The table below lists the volume per atom, Fermi velocity and band gap of 9 crystals of three elements, calculated with PBE+D3(BJ) in Quantum ESPRESSO 7.5.

```
crystal          volume per atom (Å³)  mean Fermi velocity (×10⁵ m/s)  band gap (eV)
SnSbCl (P3m1)                    29.9                            3.20           0.00
AlCuTe2 (Amm2)                   23.9                            8.68           0.00
Al2SbP (R-3m)                    19.1                            8.81           0.00
Cd2BiCl (R3m)                    34.2                            3.78           0.00
Al2AsP (R-3m)                    16.8                            7.24           0.00
NaAlTe2 (Amm2)                   27.6                            6.33           0.00
CaCuO2 (P4/mmm)                  11.6                            6.57           0.00
MgCuO2 (P4/mmm)                  10.1                            6.41           0.00
AlAuO2 (P4/mmm)                  12.6                            2.15           0.00
```

Among these crystals, MgCuO2 has the smallest volume per atom (10.1 Å³) and Cd2BiCl the largest (34.2 Å³). There is no clear tendency between Fermi velocity and volume per atom among these crystals. Mean volume per atom: 11.4 Å³ for the 3 crystals that contain oxygen, 25.2 Å³ for all others. For NaAlTe2 the Fermi velocity is 6.33 ×10⁵ m/s and the volume per atom 27.6 Å³. For MgCuO2 these are 6.41 ×10⁵ m/s and 10.1 Å³: nearly the same Fermi velocity, clearly different volume per atom.